So far I have finished 10 crystals that contain lanthanum. The table shows their volume per atom and elastic constant C33, all calculated with MACE-MPA-0 in MACE 0.3.16.

\begin{tabular}{lrr}
\hline
crystal & volume per atom (Å³) & C33 (GPa) \\
\hline
LaIn2Sn (P4/mmm) & 27.5 & 67.59 \\
CaLaPO (R-3m) & 22.6 & 101.08 \\
Li3LaMn2 (P6/mmm) & 18.9 & 93.43 \\
LiLaCu4Ge4 (P4mm) & 17.8 & 104.25 \\
LaLuSc2O6 (R3) & 14.6 & 162.69 \\
La2CoO4 (I4/mmm) & 13.8 & 248.17 \\
LaScMn2O6 (P-3m1) & 13.1 & 221.40 \\
LaLuAl2O6 (P-3m1) & 12.5 & 257.17 \\
La2TiGaO6 (P4/mmm) & 12.2 & 292.39 \\
LaAl3O6 (R3) & 10.3 & 339.01 \\
\hline
\end{tabular}

The volume per atom ranges from 10.3 Å³ for LaAl3O6 to 27.5 Å³ for LaIn2Sn. As far as I can see, the volume per atom tends to run against the elastic constant C33: where the elastic constant C33 is higher, the volume per atom is usually smaller. The trend fails for CaLaPO and Li3LaMn2. CaLaPO leads in elastic constant C33, 101.08 GPa to 93.43 GPa, and yet its volume per atom of 22.6 Å³ is larger than the 18.9 Å³ of Li3LaMn2.